The following 11 scandium vacancies were calculated with PBEsol. The program was Quantum ESPRESSO 7.5. The table shows their outward shift of the neighbours, defect formation energy and density of states near the Fermi level.

| crystal | crystal structure | defect | mean outward shift of neighbours (Å) | defect formation energy (eV) | DOS within 0.4 eV of the Fermi level (states/eV per atom) |
|---|---|---|---|---|---|
| LiSc2Co | Heusler | Sc vacancy, cell of 31 atoms | −0.44 | 1.93 | 0.75 |
| Sc3ZrN4 | Pm-3m | Sc vacancy, cell of 31 atoms | 0.11 | 6.34 | 0.09 |
| ScTiN2 | R-3m | Sc vacancy, cell of 27 atoms | 0.08 | 4.73 | 0.24 |
| ScRuP | P-62m | Sc vacancy, cell of 26 atoms | −0.01 | 3.92 | 0.36 |
| YSc2N3 | P-3m1 | Sc vacancy, cell of 23 atoms | 0.15 | 9.96 | 0.36 |
| ScAg | CsCl type | Sc vacancy, cell of 31 atoms | 0.09 | 2.16 | 0.92 |
| YSc | WC type | Sc vacancy, −2.4% biaxial strain in the (0001) plane, cell of 35 atoms | 0.02 | 1.81 | 1.69 |
| CsScBr2Cl | Cmmm | Sc vacancy, +2.25% biaxial strain in the (110) plane, cell of 29 atoms | 0.13 | −0.81 | 0.40 |
| ScAuGe | P6_3mc | Sc vacancy, cell of 35 atoms | −0.05 | 2.64 | 0.26 |
| ScCd3 | P6_3/mmc | Sc vacancy, cell of 23 atoms | −0.07 | 0.58 | 0.58 |
| ScAl2 | cubic Laves | Sc vacancy, cell of 23 atoms | 0.01 | 2.57 | 0.50 |

Crystals with a higher defect formation energy tend to have a lower density of states near the Fermi level. The rule is not strict. The Sc vacancy in ScAg is an exception. Its defect formation energy is higher than that of the Sc vacancy in CsScBr2Cl (2.16 eV against −0.81 eV). Yet its density of states near the Fermi level, 0.92 states/eV per atom, is higher than that of the Sc vacancy in CsScBr2Cl, 0.40 states/eV per atom. The Sc vacancy in YSc2N3 and the Sc vacancy in ScTiN2 also run against the tendency. With 9.96 eV, the defect formation energy of the Sc vacancy in YSc2N3 is higher than the 4.73 eV of the Sc vacancy in ScTiN2. The density of states near the Fermi level of the Sc vacancy in YSc2N3, at 0.36 states/eV per atom, is higher than that of the Sc vacancy in ScTiN2, at 0.24 states/eV per atom. The mean defect formation energy is 7.01 eV among the 3 crystals that contain nitrogen. It is 1.85 eV among all other entries. Here the defects carry no charge. Their energies are referenced to the pure elements, with which atoms are exchanged.